**Crystals that contain mercury: volume per atom and density**

We use VASP with optB88-vdW to calculate the volume per atom and density of 15 crystals that contain mercury. The table shows the results. Unlike the other columns, the mean atomic mass is not a calculated result but follows from the formula.

| crystal | structure | volume per atom (Å³) | density (g/cm³) | mean atomic mass (u) |
|---|---|---|---|---|
| Hg2S | Pn-3m | 38.2 | 6.3 | 144.4 |
| Hg4TeSe3 | P-43m | 32.1 | 7.6 | 145.9 |
| CdHgO2 | P4/mmm | 14.2 | 10.1 | 86.2 |
| Mg2Hg2TeSe2S | Pm | 29.0 | 5.5 | 95.9 |
| ZnCdHg2S4 | P-42m | 24.7 | 5.9 | 88.4 |
| HgTe | P3_221 | 32.2 | 8.5 | 164.1 |
| CdHg3S4 | P-43m | 26.6 | 6.6 | 105.3 |
| Cu2HgGeTe2S2 | Fmm2 | 24.9 | 6.0 | 90.0 |
| HgO | Pnma | 16.9 | 10.6 | 108.3 |
| CdHgO2 | Pmmn | 14.2 | 10.1 | 86.2 |
| Hg3Te2Se | P3m1 | 34.5 | 7.5 | 156.0 |
| Hg2SeS | Cm | 28.7 | 7.4 | 128.1 |
| ZnHgSe2 | P3m1 | 26.9 | 6.5 | 106.0 |
| MgHgTeSe | R3m | 31.5 | 5.7 | 107.9 |
| HgPb2SeS2 | P-3m1 | 25.9 | 8.1 | 126.3 |

Crystals with a larger volume per atom tend to have a higher mean atomic mass as well. Mg2Hg2TeSe2S does not follow this trend. Its volume per atom is larger than that of HgO (29.0 Å³ against 16.9 Å³), but its mean atomic mass is lower (95.9 u against 108.3 u). The same happens with Hg2S and HgTe. Hg2S has the larger volume per atom, at 38.2 Å³ compared with 32.2 Å³ for HgTe, but its mean atomic mass is lower, at 144.4 u against 164.1 u. Taking the 3 crystals that contain oxygen as one group, we obtain a mean volume per atom of 15.1 Å³. The other crystals give 29.6 Å³. Calculations of this kind do not show whether all of these crystals can be made, and some of them exist only on paper.